### Crystals that contain lead: calculated volume per atom, maximum zone-centre phonon frequency without LO shift and formation energy

The table below collects the calculated volume per atom, maximum zone-centre phonon frequency without LO shift and formation energy of 11 crystals that contain lead, obtained with SevenNet-l3i5 in SevenNet.

| crystal | volume per atom (Å³) | max. phonon at Γ, no LO shift (cm⁻¹) | formation energy (eV/atom) |
|---|---|---|---|
| Cd4PbSe5 (C2/m) | 24.869 | 152.00 | -0.497 |
| Zn3PbTe2Se2 (Pm) | 29.569 | 196.42 | -0.494 |
| TaPb2SbS6 (C2/m) | 25.027 | 377.56 | -0.524 |
| Tl2Pb3O5F2 (I4/mmm) | 17.473 | 535.87 | -1.080 |
| CaRu2PbO6 (I-42m) | 12.301 | 564.05 | -1.334 |
| CdPbSb4O12 (P-31m) | 14.371 | 639.57 | -1.409 |
| CaRuPbBiO6 (F-43m) | 14.791 | 704.82 | -1.248 |
| ZrSn2Pb3O9 (P4/mmm) | 14.345 | 706.17 | -1.700 |
| YNbPb2O6 (P4/mmm) | 15.293 | 763.06 | -2.085 |
| Sr2TiPbO6 (Fm-3m) | 13.941 | 763.43 | -2.370 |
| Hf2GePbO6 (P4/mmm) | 14.036 | 810.59 | -2.353 |

- Of the crystals listed, Zn3PbTe2Se2 has the highest formation energy, -0.494 eV/atom, and Sr2TiPbO6 the lowest, -2.370 eV/atom.
- In general, a higher formation energy goes with a lower maximum zone-centre phonon frequency without LO shift, though not in every case.
- One exception is Zn3PbTe2Se2: its formation energy is higher than that of Cd4PbSe5 (-0.494 eV/atom against -0.497 eV/atom), yet its maximum zone-centre phonon frequency without LO shift, 196.42 cm⁻¹, is higher than that of Cd4PbSe5, 152.00 cm⁻¹.
- Averaged over the 8 crystals that contain oxygen, the formation energy comes to -1.697 eV/atom, while the others average -0.505 eV/atom.